# Calculated density and volume per atom for crystals that contain germanium

SIESTA 5.4.2 calculations with vdW-DF-C09 gave the density and volume per atom of the 13 crystals that contain germanium set out in the table. Mean atomic masses are worked out from the formulae alone and are not part of the computed results.

```
crystal,density (g/cm³),volume per atom (Å³),mean atomic mass (u)
BaZrAl4Si3Ge (Pm),3.901,21.00,49.3
SiGeSn (Ima2),4.674,25.98,73.1
ScAgGe (P-62m),6.881,18.14,75.2
Si2GeSn (P-4m2),4.160,24.70,61.9
Ge2SeS3 (P3m1),4.369,20.30,53.4
Si7Ge4C3 (R3m),3.780,16.42,37.4
Ga2Ge2Te5 (P-3m1),6.349,26.81,102.5
GeSnO2 (Imma),5.798,15.99,55.8
GeSnS2 (P4/mmm),4.772,22.22,63.9
InGeSbSe4 (R3m),5.974,24.82,89.3
Si3Ge3N8 (Pm),4.232,11.61,29.6
Ru4Si3Ge (R3),8.672,13.43,70.1
ScRuGe (P-62m),7.572,15.98,72.9
```

By and large, the mean atomic mass rises with the density. Crystals whose density is higher tend to have a mean atomic mass that is higher. Compare Ru4Si3Ge and InGeSbSe4. Although Ru4Si3Ge has the higher density (8.672 g/cm³, with 5.974 g/cm³ for InGeSbSe4), its mean atomic mass is lower, at 70.1 u against 89.3 u. Volume per atom explains it: 24.82 Å³ for InGeSbSe4 and 13.43 Å³ for Ru4Si3Ge. That difference outweighs the heavier atoms of InGeSbSe4, so InGeSbSe4 ends up the less dense of the two. For density, the extremes are Ru4Si3Ge at 8.672 g/cm³ and Si7Ge4C3 at 3.780 g/cm³, the former being the highest and the latter the lowest in the set. Density hardly separates Si2GeSn from Si3Ge3N8 (4.160 g/cm³ and 4.232 g/cm³), whereas mean atomic mass does so clearly (61.9 u and 29.6 u).